# Calculated band gaps of crystals that contain mercury

Calculated values of band gaps for 8 crystals that contain mercury follow. Method: r2SCAN+D3(BJ). Program: GPAW. The structures used here are those relaxed with PBEsol. Unlike the other columns, the mean atomic mass comes from the formula alone.

```
crystal,structure,band gap (eV),mean atomic mass (u)
Hg3SeS2,I-4m2,0.00,124
Cd3HgTe2SeS,P3m1,0.19,113
AgHgN,P-6m2,0.00,107
Mg2ZnHgTe3Se,Pm,0.75,97
Li2HgSn,F-43m,0.00,83
ZnHgS2,P3m1,0.93,83
Ga2HgS4,I-4,2.19,67
Al2HgS4,I-4,2.73,55
```

Averaged over the 5 crystals that contain sulfur, the band gap is 1.21 eV. Over the others it is 0.25 eV. As a rule, the mean atomic mass is lower where the band gap is larger. The tendency fails for Cd3HgTe2SeS compared with Li2HgSn: band gap 0.19 eV against 0.00 eV, yet mean atomic mass 113 u against 83 u, so its mean atomic mass is higher despite its larger band gap.